### Crystals of space group P6_3/mmc that contain hydrogen: lattice parameter a and minimum direct gap

Listed below are 7 crystals of space group P6_3/mmc that contain hydrogen with their lattice parameter a and minimum direct gap, as computed with PBE in VASP 6.6.1.

| crystal | a (Å) | minimum direct gap (eV) |
|---|---|---|
| BaReH9 | 5.256 | 3.851 |
| SrReH9 | 5.048 | 3.688 |
| RbH | 5.039 | 3.359 |
| CaReH9 | 4.893 | 3.271 |
| CaHI | 4.050 | 3.375 |
| CaHBr | 3.921 | 3.505 |
| CaHCl | 3.847 | 3.734 |

In this table the lattice parameter a and the minimum direct gap show no clear relation. BaReH9 has the largest lattice parameter a in the table, 5.256 Å. The smallest value, 3.847 Å, belongs to CaHCl.